# Calculated density of states near the Fermi level and maximum atomic spin moment: films with (110) faces

Here you find 7 films with (110) faces. For each of them, the density of states near the Fermi level and maximum atomic spin moment were calculated with HSE06 in the unnamed plane-wave code, and the table shows the results. The crystal structures were relaxed beforehand with r2SCAN, a different method from the one used for these calculations.

```
crystal,crystal structure,film,DOS within 0.2 eV of the Fermi level (states/eV per atom),max. spin moment of an atom (μB)
VO2(110),rutile,9.6 Å,0.06,1.35
TaAlCo2(110),Heusler,8.3 Å,0.22,1.53
Al5Fe3(110),P4/mmm,4.1 Å,0.26,2.84
TiAlAg2(110),P4/mmm,8.4 Å,0.39,1.60
Al5CoRu4(110),P4/mmm,4.2 Å,0.39,1.66
MnRhSb(110),half-Heusler,4.2 Å,0.40,4.38
Ta5CoMo4(110),P4/mmm,6.8 Å,0.66,1.88
```

On the whole, the maximum atomic spin moment rises with the density of states near the Fermi level: where the density of states near the Fermi level is higher, the maximum atomic spin moment is mostly larger too. Not every pair fits. Take TiAlAg2(110) (density of states near the Fermi level 0.39 states/eV per atom, maximum atomic spin moment 1.60 μB) and Al5Fe3(110) (density of states near the Fermi level 0.26 states/eV per atom, maximum atomic spin moment 2.84 μB): TiAlAg2(110) has the higher density of states near the Fermi level, yet its maximum atomic spin moment is smaller. The maximum atomic spin moment ranges from 1.35 μB for VO2(110) to 4.38 μB for MnRhSb(110).